This table reports calculated ionisation energy and minimum direct gap for 9 films with (010) faces. All values come from LDA calculations performed in CP2K. The geometries were taken from an earlier relaxation with r2SCAN.

| crystal | crystal structure | film | ionisation energy (eV) | minimum direct gap (eV) |
|---|---|---|---|---|
| AlGa3PN3(010) | Cm | 6.7 Å | 5.58 | 1.58 |
| BiSeI(010) | Pnma | 4.2 Å | 6.16 | 1.87 |
| InAgS2(010) | Pna2_1 | 8.2 Å | 6.01 | 1.17 |
| Cd2HgTe2S(010) | Imm2 | 6.7 Å | 5.34 | 0.75 |
| Al2GaInN4(010) | Cm | 6.5 Å | 5.86 | 1.60 |
| V2O5(010) | Pmmn | 11.6 Å | 6.89 | 1.55 |
| AlGa3P2N2(010) | Cm | 8.8 Å | 5.52 | 1.43 |
| Al2Ga3InSb6(010) | Cm | 19.7 Å | 4.72 | 0.42 |
| Al4SbAs3(010) | Cm | 10.3 Å | 5.26 | 1.00 |

BiSeI(010) shows the largest minimum direct gap in the set, 1.87 eV, while the smallest minimum direct gap, 0.42 eV, is found for Al2Ga3InSb6(010). On the whole, a higher ionisation energy is accompanied by a larger minimum direct gap. One departure from the trend concerns InAgS2(010) and AlGa3PN3(010). With 6.01 eV against 5.58 eV, InAgS2(010) has the higher ionisation energy, but its minimum direct gap (1.17 eV) is smaller than that of AlGa3PN3(010) (1.58 eV). A further exception concerns V2O5(010) and Al2GaInN4(010): V2O5(010) has the higher ionisation energy (6.89 eV against 5.86 eV), yet its minimum direct gap is smaller than that of Al2GaInN4(010) (1.55 eV against 1.60 eV). The mean minimum direct gap is 1.54 eV for the 3 entries that contain nitrogen and 1.13 eV for all other entries.